**Computed densities of states near the Fermi level across crystals of two elements**

For 12 crystals of two elements, the densities of states near the Fermi level were calculated with PBEsol using CP2K 2026.2, and the results are given below. Before these calculations, all structures had been relaxed with r2SCAN. The column for mean atomic mass is derived from the formula alone.

\begin{tabular}{lrrr}
\hline
crystal & structure & DOS within 0.2 eV of the Fermi level (states/eV per atom) & mean atomic mass (u) \\
\hline
Ta5W3 & Cmm2 & 0.872 & 182 \\
W3Mo5 & Cmm2 & 0.598 & 129 \\
BaAg5 & P6/mmm & 0.509 & 113 \\
WMo8 & I4/mmm & 0.594 & 106 \\
Pd4Mo & R-3m & 1.218 & 104 \\
TaN & P-62m & 0.098 & 97 \\
NbMo5 & P4/mmm & 0.559 & 95 \\
Pd4S & P-42\_1c & 0.550 & 92 \\
GaMo3 & Pm-3n & 0.457 & 89 \\
BaN2 & C2/c & 0.463 & 55 \\
ZrAl3 & I4/mmm & 0.266 & 43 \\
TiN & rock salt & 0.414 & 31 \\
\hline
\end{tabular}

Of all entries, Pd4Mo has the highest density of states near the Fermi level, 1.218 states/eV per atom, and TaN the lowest, 0.098 states/eV per atom. In this table, density of states near the Fermi level and mean atomic mass tend to rise together. The tendency does not hold for BaN2 and TaN. With 0.463 states/eV per atom against 0.098 states/eV per atom, BaN2 leads in density of states near the Fermi level, while its mean atomic mass of 55 u is lower than the 97 u of TaN. The 3 crystals that contain nitrogen have a mean density of states near the Fermi level of 0.325 states/eV per atom, the others a mean of 0.625 states/eV per atom.